For this exercise we computed the surface energy and electron affinity of 9 films that contain oxygen with PBEsol, using VASP 6.6.1, and collected the results in the following table.

```
crystal	crystal structure	film	surface energy (J/m²)	electron affinity (eV)
SiO2(101)	rutile	4.5 Å	1.127	2.40
ZrTiO4(001)	P2_1	15.2 Å	2.346	1.66
Al2O3(11-20)	R-3	4.8 Å	1.633	3.52
ZnBeO2(110)	I-42d	7.5 Å	1.259	3.63
MgO(11-20)	wurtzite	16.5 Å	1.468	2.54
Bi2SO2(100)	Pnnm	3.8 Å	0.413	3.38
Mg2P2O7(110)	C2/m	5.0 Å	0.653	2.74
La2O3(11-20)	P-3m1	7.8 Å	1.071	1.21
Mg2Zn3CdO6(10-10)	P31m	14.9 Å	1.187	4.32
```

As for the surface energy, the two ends of the range are marked by ZrTiO4(001) with 2.346 J/m² and by Bi2SO2(100) with 0.413 J/m². Knowing the electron affinity of a crystal here tells you little about its surface energy, since the two show no clear connection.